Listed below are the electron affinity, minimum direct gap and ionisation energy of 14 films that contain aluminium, as calculated with PBE+D4 using VASP 6.6.1. Structural relaxation was carried out with PBE before the calculations reported here.

```
crystal             crystal structure                     film  electron affinity (eV)  minimum direct gap (eV)  ionisation energy (eV)
KAlF4(100)                          –    7 Å, F at the surface                     2.7                      6.4                   9.062
KAlHF3(100)                         –    7 Å, H at the surface                     1.6                      5.9                   7.197
KAlClF3(100)                        –   7 Å, Cl at the surface                     2.7                      5.1                   7.786
KAlBrF3(100)                        –   7 Å, Br at the surface                     2.6                      4.4                   7.019
Al2O3(100)                       C2/m                    5.8 Å                     2.7                      4.3                   6.975
LiAlS2(11-20)                     R3m                    9.5 Å                     3.8                      2.3                   5.941
AlAgTe2(11-20)                   R-3m                    8.2 Å                     3.4                      2.2                   5.540
AlBN2(010)                          –  10 Å, Al at the surface                     3.1                      2.2                   5.230
AlAs(110)                 zinc blende                   12.2 Å                     4.3                      1.6                   5.322
Al2CuAgO4(11-20)                P-6m2                    7.3 Å                     3.6                      1.0                   4.636
Al2Ga2InSb5(11-20)                R3m                    8.9 Å                     3.9                      1.0                   4.687
AlGaIn2N4(010)                     Cm                    8.4 Å                     4.5                      0.8                   5.341
AlBSb2(11-20)                     R3m                    8.1 Å                     4.3                      0.7                   4.744
Al5As3P2(11-20)                   R3m                    6.0 Å                     5.1                      0.4                   5.418
```

The largest minimum direct gap in the table is found for KAlF4(100), at 6.4 eV, and the smallest for Al5As3P2(11-20), at 0.4 eV. The minimum direct gaps and electron affinities in the table are broadly anticorrelated: crystals with a larger minimum direct gap mostly show a smaller electron affinity. One deviation from the trend is found when KAlF4(100) is compared with KAlBrF3(100): with a larger minimum direct gap (6.4 eV against 4.4 eV), KAlF4(100) nevertheless has an electron affinity that is larger (2.7 eV against 2.6 eV).